**Density of states near the Fermi level and distance to the site's neighbours of point defects in crystals that contain platinum: calculated values**

Below are 11 point defects in crystals that contain platinum. Their density of states near the Fermi level and distance to the site's neighbours were computed at the PBE level with VASP.

| crystal | crystal structure | defect | DOS within 0.4 eV of the Fermi level (states/eV per atom) | mean distance to neighbours (Å) |
|---|---|---|---|---|
| Pt2Rh | CdI2 type | 11.1% Pd, +1.5% biaxial strain in the (0001) plane | 1.668 | 2.794 |
| Pt | fcc | Cd-doped, cell of 27 atoms | 1.364 | 2.819 |
| Fe6Co6NiPt | P4mm | 16.7% Ru | 0.967 | 2.733 |
| Cu2Pt | Immm | 11.1% Ni | 0.521 | 2.613 |
| NbAl3Pt2 | Pmc2_1 | 25% Pd | 0.463 | 2.763 |
| TiPtSi2 | Pmn2_1 | 12.5% Ta | 0.425 | 2.743 |
| Al4NiPt | I422 | 12.5% Ag | 0.420 | 2.735 |
| Al4CuPt | I422 | In-doped, cell of 24 atoms | 0.374 | 3.071 |
| Cu3Pt | Cu3Au type | 12.5% Pb | 0.315 | 2.732 |
| PtSi | Pnma | 6.25% Sb | 0.275 | 2.792 |
| AlCuPt2 | P4/mmm | 25% Ag | 0.220 | 2.782 |

The density of states near the Fermi level ranges from 0.220 states/eV per atom for AlCuPt2 with 25% Ag to 1.668 states/eV per atom for Pt2Rh with 11.1% Pd. So Pt2Rh with 11.1% Pd has the highest value, and AlCuPt2 with 25% Ag has the lowest. We look for a trend between the distance to the site's neighbours and the density of states near the Fermi level. This table shows none. Of the crystals in the table, 4 contain copper. Their average density of states near the Fermi level is 0.357 states/eV per atom. For the remaining crystals the average is 0.797 states/eV per atom.